## Mean nearest-neighbour distance and maximum zone-centre phonon frequency without LO shift computed for a set of crystals of three elements

The table lists the mean nearest-neighbour distance and maximum zone-centre phonon frequency without LO shift of 8 crystals of three elements, calculated with CHGNet 0.3.0 in the chgnet package.

```
crystal      structure  mean nearest-neighbour distance (Å)  max. phonon at Γ, no LO shift (cm⁻¹)
WSiO5               Pm                                1.744                                   988
TiWO5             Pmma                                1.904                                   816
CuGeO3             R-3                                1.919                                   655
CrFe3O6             R3                                1.991                                   560
ScGaN2             R3m                                2.003                                   554
Ca2Ni3O5          Immm                                2.059                                   503
SrCu2O3           Cmmm                                2.029                                   500
LuPtBi    half-Heusler                                2.892                                    85
```

WSiO5 has the highest maximum zone-centre phonon frequency without LO shift in the set, 988 cm⁻¹, while LuPtBi has the lowest maximum zone-centre phonon frequency without LO shift, 85 cm⁻¹. A larger mean nearest-neighbour distance mostly goes with a lower maximum zone-centre phonon frequency without LO shift in this table. Compared with SrCu2O3, Ca2Ni3O5 goes against the tendency. Its mean nearest-neighbour distance is larger (2.059 Å against 2.029 Å), but its maximum zone-centre phonon frequency without LO shift is higher (503 cm⁻¹ against 500 cm⁻¹).